We calculated the densities of states near the Fermi level of 9 crystals that contain calcium. The method was PBEsol. The calculations ran in VASP. Unlike the other values, the mean atomic mass is fixed by the formula.

| crystal | structure | mean atomic mass (u) | DOS within 0.2 eV of the Fermi level (states/eV per atom) |
|---|---|---|---|
| CaLaNi2C6 | Fm-3m | 36.8 | 0.9 |
| Sr2CaN2 | I4/mmm | 48.7 | 0.7 |
| CaHfCd6 | P4/mmm | 111.6 | 0.6 |
| CaHgCl3 | R3c | 69.4 | 0.5 |
| CaHgI3 | R3c | 124.3 | 0.5 |
| CaCo2Si2 | I4/mmm | 42.8 | 0.4 |
| CaB3C3 | R3m | 15.5 | 0.3 |
| Ca2In3As3 | P4mm | 81.2 | 0.3 |
| SrCaZrNbO6 | F-43m | 40.8 | 0.2 |

For these crystals, knowing the density of states near the Fermi level does not help to guess the mean atomic mass. CaLaNi2C6 has the highest density of states near the Fermi level, with 0.9 states/eV per atom. SrCaZrNbO6 has the lowest, with 0.2 states/eV per atom.